Longitudinal speed of sound, elastic constant C33 and elastic constant C13 in crystals that contain sulfur

This table covers 19 crystals that contain sulfur. Its columns give the longitudinal speed of sound, elastic constant C33 and elastic constant C13. The numbers come from PET-OMat-S calculations run in UPET 0.3.1.

| crystal | longitudinal speed of sound (km/s) | C33 (GPa) | C13 (GPa) |
|---|---|---|---|
| Ge4SnTe4S (R3m) | 3.07 | 29.2 | 21 |
| Na2TaNbS6 (R3) | 3.84 | 38.7 | 20 |
| Cd2TeS (P3m1) | 3.41 | 70.6 | 29 |
| MgZnCd2S4 (I-4) | 4.70 | 73.7 | 48 |
| Cd3TeS2 (P3m1) | 3.57 | 78.0 | 31 |
| Mg4Cd4Se3S5 (R3m) | 4.38 | 81.2 | 34 |
| CdHg4S5 (P3m1) | 3.29 | 84.3 | 35 |
| Mg3Cd3SeS5 (P3m1) | 4.61 | 86.9 | 35 |
| ZnCuTeS (R3m) | 3.67 | 94.5 | 37 |
| Mg2Zn2TeS3 (P3m1) | 4.78 | 101.4 | 33 |
| Cd2TeS (P4/mmm) | 3.71 | 102.0 | 32 |
| MgCu4SeS4 (R3m) | 4.62 | 105.8 | 56 |
| Mg2ZrVS6 (R3) | 5.80 | 106.7 | 49 |
| Mg2SnS3 (P-3m1) | 5.70 | 120.6 | 40 |
| SrCu2S2 (I4/mmm) | 4.64 | 126.4 | 48 |
| MgZn4S5 (R3m) | 5.47 | 126.5 | 38 |
| AlAgS2 (P3m1) | 4.53 | 168.0 | 47 |
| Ti6FeTeS (P-6) | 5.87 | 188.0 | 91 |
| TaSN (P4/nmm) | 5.67 | 366.8 | 128 |

A pattern appears when we sort by elastic constant C13. As the elastic constant C13 becomes higher, the elastic constant C33 mostly becomes higher. Some crystals may break the pattern. Not every crystal follows this trend. Compare MgZnCd2S4 with Cd2TeS (P4/mmm). MgZnCd2S4 has the higher elastic constant C13 of the two, 48 GPa against 32 GPa. Yet its elastic constant C33 is lower, 73.7 GPa against 102.0 GPa. Likewise, MgCu4SeS4 and MgZn4S5 do not fit the tendency. The elastic constant C13 of MgCu4SeS4, 56 GPa, is higher than the 38 GPa of MgZn4S5. Even so, MgCu4SeS4 has the lower elastic constant C33. Its value is 105.8 GPa, while MgZn4S5 has 126.5 GPa. Calculations like these cannot tell us whether every one of these crystals can be made. Some of them exist only on paper.